The following table collects the calculated elastic constant C11, mean nearest-neighbour distance and longitudinal speed of sound of 13 crystals of space group P4/mmm. The calculations were carried out in MACE at the MACE-MPA-0 level.

```
crystal	C11 (GPa)	mean nearest-neighbour distance (Å)	longitudinal speed of sound (km/s)
KTlI2	30.1	3.7393	2.1
FeAuPt2	262.8	2.7905	4.1
YPbPS	111.5	2.8751	4.4
Ta3AlRu2	335.8	2.7603	4.7
AlCu2Mo	259.6	2.5745	5.7
AlCdNi6C2	300.1	2.0539	5.8
Al4CoNi2Pt	246.2	2.5148	5.9
TiGaCo2	257.9	2.5372	5.9
Fe2Mo2N	308.6	2.0944	6.1
CoRu2Mo	422.6	2.6602	6.5
TaNbCN	550.7	2.2183	6.6
TiAl2PbO6	274.5	1.9886	6.6
TiNbPC	367.6	2.3282	7.8
```

Of all crystals listed, KTlI2 has the largest mean nearest-neighbour distance (3.7393 Å) and TiAl2PbO6 the smallest (1.9886 Å). The longitudinal speed of sound and the mean nearest-neighbour distance tend to move in opposite directions across the table. Of CoRu2Mo and AlCdNi6C2, it is CoRu2Mo that has the higher longitudinal speed of sound (6.5 km/s, against 5.8 km/s for AlCdNi6C2). Its mean nearest-neighbour distance, however, is larger: 2.6602 Å against 2.0539 Å.